For 7 crystals of space group F-43m that contain palladium, lattice parameter a and minimum optical phonon frequency were computed using PBEsol in the unnamed code, and the results are collected below.

| crystal | a (Å) | min. optical phonon at Γ (cm⁻¹) |
|---|---|---|
| MnFePdSi | 5.8095 | 213.5 |
| InCuAgPd | 6.3056 | 119.8 |
| InFeAgPd | 6.3370 | 113.9 |
| MnInAgPd | 6.3961 | 108.3 |
| InAgPdRe | 6.4196 | 104.3 |
| InCu4Pd | 6.8358 | 75.9 |
| Cu4PdSn | 6.8588 | 61.5 |

At 6.8588 Å, the lattice parameter a of Cu4PdSn is the largest in the set, while MnFePdSi sits at the bottom with 5.8095 Å. The order by lattice parameter a is the order by minimum optical phonon frequency turned around, without exception. The 3 crystals that contain copper have a mean lattice parameter a of 6.6667 Å. The others average 6.2405 Å. Caution: being calculated does not mean a crystal can be made. Some in this list exist only on paper.